The table gives change in volume per atom, maximum gap near the Fermi level and distance to the site's neighbours for 12 aluminium-doped crystals, calculated with HSE06 in the unnamed code.

```
crystal,crystal structure,defect,change in volume (%),max. gap near the Fermi level (eV),mean distance to neighbours (Å)
CuIrGeS4,Imma,"Al-doped, cell of 28 atoms",-0.11,1.4,2.393
Pb3O4,Pbam,"Al-doped, cell of 28 atoms",-4.69,1.7,1.993
In2S3,R-3c,"Al-doped, cell of 30 atoms",-2.01,1.6,2.464
InCuTe2,I-42d,"Al-doped, cell of 32 atoms",-1.21,1.2,2.656
InCuSiSe4,I-4,"Al-doped, cell of 35 atoms",0.07,2.2,2.389
WSi2,P6_222,"Al-doped, cell of 27 atoms",0.60,0.2,2.632
PtS,P4_2/mmc,"Al-doped, cell of 32 atoms",-0.05,0.8,2.405
Ga2S3,P6_1,"Al-doped, cell of 30 atoms",-0.10,3.0,2.268
GaCuTe2,I-42d,"Al-doped, cell of 40 atoms",0.03,1.4,2.634
YGaO3,P6_3cm,"Al-doped, cell of 30 atoms",-0.87,4.9,1.901
MnNiHO3,Cmc2_1,"Al-doped, cell of 24 atoms",-1.52,3.6,1.873
Ga2Te5,I4/m,"Al-doped, cell of 56 atoms",0.12,1.7,2.643
```

Al-doped YGaO3 has the largest maximum gap near the Fermi level in the table, 4.9 eV. The smallest belongs to Al-doped WSi2, with 0.2 eV. Distance to the site's neighbours and maximum gap near the Fermi level tend to move in opposite directions in this table. An exception is Al-doped Ga2Te5. Its distance to the site's neighbours, 2.643 Å, is larger than that of Al-doped PtS, 2.405 Å, but its maximum gap near the Fermi level, 1.7 eV, is larger than the 0.8 eV of Al-doped PtS. For the 3 crystals that contain oxygen, the maximum gap near the Fermi level averages 3.4 eV. The remaining crystals average 1.5 eV.